### Computed maximum gap near the Fermi level, substitution energy and change in volume per atom across point defects in crystals that contain scandium

Below are 11 point defects in crystals that contain scandium with their maximum gap near the Fermi level, substitution energy and change in volume per atom, each calculated in the unnamed code using PBEsol.

| crystal | crystal structure | defect | max. gap near the Fermi level (eV) | substitution energy (eV) | change in volume (%) |
|---|---|---|---|---|---|
| ScAlIn2O6 | R3 | Sn-doped, cell of 40 atoms | 2.289 | 4.655 | 3.397 |
| Sc2O3 | C2/m | Se-doped, cell of 45 atoms | 2.494 | 5.496 | 3.205 |
| Sc2Ge2O7 | C2/m | In-doped, cell of 33 atoms | 3.811 | 3.758 | 2.557 |
| Y2ScGaN4 | R3m | Cd-doped, cell of 32 atoms | 0.644 | 2.150 | 1.921 |
| Sc2S3 | Fddd | Te-doped, cell of 40 atoms | 0.582 | 1.569 | 1.691 |
| ScGaCu2O4 | P-3m1 | Zn-doped, cell of 32 atoms | 1.480 | 1.657 | 0.748 |
| ScGa2InO6 | R3 | Ge-doped, cell of 40 atoms | 2.393 | 6.292 | -0.117 |
| Sc2InN3 | P-3m1 | O-doped, cell of 24 atoms | 1.052 | -2.437 | -0.203 |
| ScInN2 | R-3m | Mg-doped, +1.6% biaxial strain in the (0001) plane, cell of 28 atoms | 1.928 | -0.971 | -0.596 |
| LiScS2 | R-3m | O-doped, cell of 52 atoms | 1.435 | -2.000 | -0.689 |
| ScTaPb2O6 | Amm2 | Bi-doped, cell of 30 atoms | 2.288 | 1.475 | -0.865 |

The largest change in volume per atom belongs to Sn-doped ScAlIn2O6 (3.397 %), the smallest to Bi-doped ScTaPb2O6 (-0.865 %). Across the table, changes in volume per atom and substitution energies mostly rise together. Not every pair follows the rule. The change in volume per atom of In-doped Sc2Ge2O7 is larger than that of Ge-doped ScGa2InO6, 2.557 % against -0.117 %, yet its substitution energy, 3.758 eV, is lower than that of Ge-doped ScGa2InO6, 6.292 eV.

The energies describe neutral defects, with atoms exchanged against the pure elements.